**Crystals of space group I4/mmm and their calculated volume per atom, linear thermal expansion coefficient at 300 K and bulk modulus**

The table below gives volume per atom, linear thermal expansion coefficient at 300 K and bulk modulus for 14 crystals of space group I4/mmm. All values were obtained from PBEsol calculations carried out in VASP 6.6.1.

| crystal | volume per atom (Å³) | linear thermal expansion at 300 K (×10⁻⁶/K) | bulk modulus (GPa) |
|---|---|---|---|
| Zr2TaC3 | 12.1 | 5.47 | 268.76 |
| Zr2TiC3 | 11.9 | 6.04 | 238.69 |
| MoSi2 | 13.3 | 6.63 | 219.88 |
| YCo2B2 | 11.4 | 6.88 | 152.98 |
| YRu2Ge2 | 17.3 | 7.82 | 148.74 |
| Hf2Hg | 20.9 | 8.25 | 126.06 |
| HfPd2 | 16.4 | 9.93 | 180.92 |
| La2Bi | 32.7 | 11.18 | 53.06 |
| LaRu2As2 | 18.3 | 16.39 | 116.01 |
| Al4Cu | 15.0 | 17.99 | 96.66 |
| Ca2Bi | 32.1 | 18.03 | 33.68 |
| CuAuSn | 17.7 | 19.30 | 109.24 |
| Al | 16.2 | 19.45 | 82.16 |
| BaCu2Se2 | 20.6 | 23.32 | 65.48 |

The values of the linear thermal expansion coefficient at 300 K span a range between Zr2TaC3, at 5.47 ×10⁻⁶/K, and BaCu2Se2, at 23.32 ×10⁻⁶/K. A larger linear thermal expansion coefficient at 300 K is mostly accompanied by a lower bulk modulus in this set, though not in every case. CuAuSn runs against this trend. Its linear thermal expansion coefficient at 300 K is larger than that of La2Bi (19.30 ×10⁻⁶/K against 11.18 ×10⁻⁶/K), yet its bulk modulus is higher (109.24 GPa against 53.06 GPa). Taking only the 3 crystals that contain copper, the mean linear thermal expansion coefficient at 300 K comes to 20.20 ×10⁻⁶/K. Over all other entries it is 10.55 ×10⁻⁶/K.